The table below lists the density of states near the Fermi level, volume per atom and Fermi velocity of 11 crystals of space group R-3m. I calculate all values with PBE in VASP 6.6.1.

```
crystal	DOS within 0.2 eV of the Fermi level (states/eV per atom)	volume per atom (Å³)	mean Fermi velocity (×10⁵ m/s)
PdRu	1.4	14.446	3.793
WMo3	0.6	15.909	7.382
Nb2AlC	0.6	14.909	4.075
Nb2NO	0.5	11.380	5.024
MgFeO2	0.4	9.744	1.932
ZnPb	0.4	25.147	12.613
Hf2BC	0.4	13.286	5.866
InCd3	0.4	24.131	10.268
TiTaB2	0.4	11.877	6.531
ZnHgS2	0.3	19.120	4.120
AlPt	0.3	15.133	9.654
```

Of all the crystals here, ZnPb comes out with the highest Fermi velocity (12.613 ×10⁵ m/s), while MgFeO2 has the lowest (1.932 ×10⁵ m/s). As a rule, though not a strict one, a crystal with a larger volume per atom also has a higher Fermi velocity.

Against this tendency, PdRu has a larger volume per atom than Nb2NO (14.446 Å³ against 11.380 Å³) and yet a lower Fermi velocity (3.793 ×10⁵ m/s against 5.024 ×10⁵ m/s). I find the same kind of exception when I compare Nb2AlC with TiTaB2. With 14.909 Å³ against 11.877 Å³, Nb2AlC has the larger volume per atom, and still its Fermi velocity is lower: 4.075 ×10⁵ m/s, where TiTaB2 gives 6.531 ×10⁵ m/s. Nearly the same volume per atom, 14.909 Å³ for Nb2AlC and 15.133 Å³ for AlPt, comes here with clearly different values of Fermi velocity: 4.075 ×10⁵ m/s and 9.654 ×10⁵ m/s.